**Mean nearest-neighbour distance and work function of films with (001) faces that contain copper**

This table holds calculated values of mean nearest-neighbour distance and work function for 11 films with (001) faces that contain copper. The calculations used PBE and were run in VASP 6.6.1.

```
crystal         crystal structure                     film  mean nearest-neighbour distance (Å)  work function (eV)
CuAuSn(001)                I4/mmm                   19.2 Å                                2.743               4.475
Cu2Pd(001)                      –  11 Å, Pd at the surface                                2.569               5.128
Al4Cu(001)                      –  12 Å, Al at the surface                                2.645               4.254
Sr2CuO3(001)                 Immm                   12.7 Å                                2.158               2.245
Al3Ni2Cu2(001)               C2/m                    5.9 Å                                2.393               4.348
TiCu2W(001)                     –   12 Å, W at the surface                                2.604               4.963
Mn3Cu2O5(001)                   –  11 Å, Cu at the surface                                2.029               4.466
Cu2As(001)                 P4/nmm                   11.9 Å                                2.544               4.846
Al2Cu(001)                   C2/m                    9.0 Å                                2.621               4.118
AlCu(001)                    Pmmn                    5.2 Å                                2.560               3.771
MgAl3Cu(001)                    –  12 Å, Mg at the surface                                2.654               3.648
```

The work function and the mean nearest-neighbour distance show no clear relation in this table. At the top of the work function range stands Cu2Pd(001) with 5.128 eV. At the bottom stands Sr2CuO3(001) with 2.245 eV.